Calculated density and volume per atom of elemental crystals

The following table holds calculated values. It gives the density and volume per atom for 8 elemental crystals. The calculations used LDA in VASP 6.6.1.

| crystal | structure | density (g/cm³) | volume per atom (Å³) |
|---|---|---|---|
| Lu | diamond | 6.87 | 42.3 |
| Cd | Pm-3m | 7.96 | 23.4 |
| Hf | Pm-3n | 14.35 | 20.6 |
| Ru | diamond | 8.70 | 19.3 |
| P | diamond | 2.71 | 19.0 |
| Al | hcp | 2.81 | 15.9 |
| Ti | P-1 | 5.01 | 15.9 |
| Tc | bcc | 11.55 | 13.9 |

The largest volume per atom belongs to Lu. The smallest volume per atom belongs to Tc. Sorting these crystals by volume per atom gives no clear pattern in the density. Density equals the mean atomic mass in u divided by the volume per atom in Å³. This ratio times 1.6605 is the density in g/cm³. The volume per atom is almost equal for Ru (19.3 Å³) and P (19.0 Å³). The density is not. It is 8.70 g/cm³ for Ru and 2.71 g/cm³ for P.